**Crystals of space group I-4: elastic constant C11, mean nearest-neighbour distance and longitudinal speed of sound**

Below you will find 19 crystals of space group I-4, each with its elastic constant C11, mean nearest-neighbour distance and longitudinal speed of sound. These numbers were calculated, not measured: the method is PET-MAD-S 1.6, and the program is UPET 0.3.1.

```
crystal     C11 (GPa)  mean nearest-neighbour distance (Å)  longitudinal speed of sound (km/s)
Cd5Te4Se        53.60                                 2.76                                3.17
AlGa4Bi5        68.39                                 2.75                                3.24
AlInAg2Te4      54.55                                 2.70                                3.33
Li2AlInTe4      35.76                                 2.68                                3.15
MgHfCu2Te4      58.35                                 2.64                                3.28
Cu2HgSnTe4      60.19                                 2.64                                3.26
MgCu2GeTe4      63.32                                 2.61                                3.71
Mg2GeSnAs4      78.03                                 2.51                                4.53
AlGaAg2Se4      72.53                                 2.47                                3.83
LiAl2AgSe4      63.63                                 2.45                                4.13
HgAl2Se4        55.75                                 2.44                                3.58
AlGaCuSe4       54.40                                 2.40                                3.73
Al4GaP5        133.50                                 2.37                                7.30
BeAg2GeS4       90.25                                 2.24                                4.58
NaInW2O8       165.82                                 1.88                                4.17
ZrHfGe2O8      423.85                                 1.83                                7.07
Zn2GaPN4       282.17                                 1.79                                7.68
GaPO4           59.22                                 1.58                                4.16
BPO4           147.75                                 1.48                                7.17
```

The longitudinal speed of sound and the mean nearest-neighbour distance tend to move in opposite directions: where the longitudinal speed of sound is higher, the mean nearest-neighbour distance is mostly smaller. The trend is not followed by Al4GaP5 and GaPO4. The longitudinal speed of sound of Al4GaP5 is higher (7.30 km/s, against 4.16 km/s for GaPO4), while the mean nearest-neighbour distance of Al4GaP5, at 2.37 Å, is larger than the 1.58 Å of GaPO4. Here is one more case that breaks the pattern. The longitudinal speed of sound is higher for Mg2GeSnAs4 (4.53 km/s) than for AlGaCuSe4 (3.73 km/s), yet the mean nearest-neighbour distance of Mg2GeSnAs4, 2.51 Å, is larger than the 2.40 Å found for AlGaCuSe4. For Al4GaP5, the longitudinal speed of sound is 7.30 km/s and the mean nearest-neighbour distance is 2.37 Å. For BPO4, the longitudinal speed of sound is close at 7.17 km/s, but the mean nearest-neighbour distance is clearly different at 1.48 Å.